# Crystals that contain oxygen compared by band gaps

The table below gives the band gaps of 14 crystals that contain oxygen, calculated with LDA in FLEUR. The crystal structures were relaxed beforehand with a different method, PBEsol. One column is not a result of the calculations at all: the mean atomic mass is given by the formula.

<table>
<tr><th>crystal</th><th>structure</th><th>mean atomic mass (u)</th><th>band gap (eV)</th></tr>
<tr><td>MgO</td><td>P6_3/mmc</td><td>20</td><td>2.37</td></tr>
<tr><td>Ca2Mg2OF6</td><td>Pmmn</td><td>24</td><td>4.48</td></tr>
<tr><td>Ca3MgO4</td><td>Pm-3m</td><td>26</td><td>3.43</td></tr>
<tr><td>NaLiNb2O6</td><td>R3</td><td>31</td><td>3.11</td></tr>
<tr><td>ZrTiO4</td><td>P-4m2</td><td>34</td><td>2.33</td></tr>
<tr><td>MgSnO3</td><td>R32</td><td>38</td><td>2.25</td></tr>
<tr><td>CuAgO4</td><td>Amm2</td><td>39</td><td>0.00</td></tr>
<tr><td>La3Al2FeO9</td><td>P4/mmm</td><td>45</td><td>0.00</td></tr>
<tr><td>LaFeO3</td><td>cubic perovskite</td><td>49</td><td>0.00</td></tr>
<tr><td>Zr2CO</td><td>R-3m</td><td>53</td><td>0.00</td></tr>
<tr><td>ZrHf2SnO8</td><td>Pmmm</td><td>58</td><td>2.32</td></tr>
<tr><td>HfIrRu2O8</td><td>P2/m</td><td>58</td><td>0.00</td></tr>
<tr><td>CuAgO</td><td>Cmme</td><td>62</td><td>0.26</td></tr>
<tr><td>Y2BiO2</td><td>I4/mmm</td><td>84</td><td>0.00</td></tr>
</table>

- If we split the table, the 4 crystals that contain magnesium average 3.13 eV in band gap, and the rest average 0.80 eV.
- In most cases, going to a crystal with a higher mean atomic mass brings a smaller band gap.
- ZrHf2SnO8 and CuAgO4 run against this: ZrHf2SnO8 has the higher mean atomic mass (58 u against 39 u), yet its band gap is larger (2.32 eV against 0.00 eV).